### Calculated elastic constant C11 and longitudinal speed of sound for crystals of space group P3m1

Here are 11 crystals of space group P3m1, and for each one we've got the elastic constant C11 and longitudinal speed of sound, computed with PET-OMat-S using UPET.

```
crystal     C11 (GPa)  longitudinal speed of sound (km/s)
NiRhBiAs       141.14                                3.76
CuAuPd2        209.91                                4.01
Ga6Sb3As2P      96.43                                4.30
AlIn5As3P3     100.78                                4.49
Ni3CuAg2       212.26                                4.61
Fe3CoNi2       201.78                                4.61
Ga2InP3        124.87                                5.36
AlCoCu         209.28                                5.51
TaNbC          401.12                                5.62
HfTiMoN3       323.89                                6.17
Zr4Ta2CN5      389.15                                6.55
```

There's a general trend here: the higher the elastic constant C11, the higher the longitudinal speed of sound, more or less. CuAuPd2 and Ga2InP3 don't follow the trend. The elastic constant C11 of CuAuPd2 is 209.91 GPa, that of Ga2InP3 124.87 GPa, yet CuAuPd2 has the lower longitudinal speed of sound: 4.01 km/s against 5.36 km/s.